The table lists the surface energy relative to the bulk and H2, ionisation energy, minimum direct gap and electron affinity of 6 films with (110) faces, calculated with LDA in CP2K 2026.2.

\begin{tabular}{lrrrrrr}
\hline
crystal & crystal structure & film & surface energy against bulk and H2 (J/m²) & ionisation energy (eV) & minimum direct gap (eV) & electron affinity (eV) \\
\hline
Si(110) & diamond & 17.4 Å, H-capped & 0.0 & 4.588 & 0.78 & 3.810 \\
SiGe2Sn(110) & I-42d & 6.3 Å, H-capped & 0.2 & 4.519 & 1.48 & 3.067 \\
Sn(110) & diamond & 9.2 Å, H-capped & 0.3 & 4.505 & 1.00 & 3.698 \\
GeSn(110) & zinc blende & 6.5 Å, H-capped & 0.3 & 4.454 & 1.45 & 3.339 \\
SiGe(110) & zinc blende & 9.8 Å, H-capped & 0.1 & 4.306 & 1.05 & 3.261 \\
Ge(110) & Ia-3 & 7.3 Å, H-capped & 0.1 & 4.134 & 0.72 & 3.430 \\
\hline
\end{tabular}

The minimum direct gap of SiGe2Sn(110) is the largest in the table, at 1.48 eV, and that of Ge(110) the smallest, at 0.72 eV. On the whole, the minimum direct gap falls as the electron affinity rises.

Si(110) and Ge(110) run against this: Si(110) has the larger electron affinity (3.810 eV against 3.430 eV), yet its minimum direct gap is larger, 0.78 eV against 0.72 eV. The mean minimum direct gap is 1.31 eV over the 3 crystals that contain tin and 0.85 eV over the remainder.